# Computed maximum atomic spin moment, density of states near the Fermi level and degree of spin polarisation near the Fermi level of crystals of space group I4/mmm

We run FLEUR with PBE on 9 crystals of space group I4/mmm and report their calculated maximum atomic spin moment, density of states near the Fermi level and degree of spin polarisation near the Fermi level in the table.

```json
[
  {"crystal": "TiAu3", "max. spin moment of an atom (μB)": 0.118, "DOS within 0.2 eV of the Fermi level (states/eV per atom)": 0.790, "degree of spin polarisation (%)": 4.62},
  {"crystal": "Mn2Au", "max. spin moment of an atom (μB)": 3.386, "DOS within 0.2 eV of the Fermi level (states/eV per atom)": 0.657, "degree of spin polarisation (%)": 8.66},
  {"crystal": "GdNi2Ge2", "max. spin moment of an atom (μB)": 6.958, "DOS within 0.2 eV of the Fermi level (states/eV per atom)": 0.741, "degree of spin polarisation (%)": 15.64},
  {"crystal": "SrMnSn2", "max. spin moment of an atom (μB)": 3.482, "DOS within 0.2 eV of the Fermi level (states/eV per atom)": 0.821, "degree of spin polarisation (%)": 15.83},
  {"crystal": "YFe2B2", "max. spin moment of an atom (μB)": 0.729, "DOS within 0.2 eV of the Fermi level (states/eV per atom)": 0.719, "degree of spin polarisation (%)": 43.90},
  {"crystal": "Fe2Co3", "max. spin moment of an atom (μB)": 2.768, "DOS within 0.2 eV of the Fermi level (states/eV per atom)": 0.675, "degree of spin polarisation (%)": 56.55},
  {"crystal": "Al2Co2Pt", "max. spin moment of an atom (μB)": 1.314, "DOS within 0.2 eV of the Fermi level (states/eV per atom)": 0.823, "degree of spin polarisation (%)": 60.02},
  {"crystal": "Ni3Pd2", "max. spin moment of an atom (μB)": 0.769, "DOS within 0.2 eV of the Fermi level (states/eV per atom)": 1.560, "degree of spin polarisation (%)": 70.25},
  {"crystal": "Sr2CrO4", "max. spin moment of an atom (μB)": 1.714, "DOS within 0.2 eV of the Fermi level (states/eV per atom)": 0.395, "degree of spin polarisation (%)": 98.39}
]
```

We find no clear link between the degree of spin polarisation near the Fermi level and the maximum atomic spin moment in this set. GdNi2Ge2 and SrMnSn2 have nearly the same degree of spin polarisation near the Fermi level (15.64 % and 15.83 %) but clearly different values of the maximum atomic spin moment (6.958 μB and 3.482 μB). The degree of spin polarisation near the Fermi level ranges from 4.62 % for TiAu3 to 98.39 % for Sr2CrO4.